The table lists minimum direct gaps for 12 crystals that contain magnesium, calculated with G0W0@LDA in ABINIT. Geometries come from an earlier relaxation with PBEsol. The mean atomic mass is given by the formula rather than calculated.

```
crystal	structure	minimum direct gap (eV)	mean atomic mass (u)
MgCd2Te3	P3m1	1.80	105.3
MgPbSeS	P3m1	2.44	85.6
MgTe	wurtzite	3.58	76.0
CaMg2Sb2	P-3m1	1.96	66.4
Mg3Sb2	P-3m1	1.62	63.3
MgSe	wurtzite	3.81	51.6
MgSe	rock salt	3.58	51.6
KMgF3	cubic perovskite	11.97	24.1
MgF2	rutile	11.69	20.8
MgO	zinc blende	6.13	20.2
MgBe2N2	P-3m1	6.96	14.1
MgH2	Imma	5.19	8.8
```

The minimum direct gap is largest for KMgF3 (11.97 eV) and smallest for Mg3Sb2 (1.62 eV). On the whole, the minimum direct gap is smaller for crystals whose mean atomic mass is higher.

An exception: KMgF3 has a higher mean atomic mass than MgH2 (24.1 u against 8.8 u), yet its minimum direct gap is larger (11.97 eV against 5.19 eV). A further exception is MgPbSeS compared with Mg3Sb2. The mean atomic mass of MgPbSeS (85.6 u) is higher than that of Mg3Sb2 (63.3 u), but its minimum direct gap (2.44 eV) is larger than that of Mg3Sb2 (1.62 eV).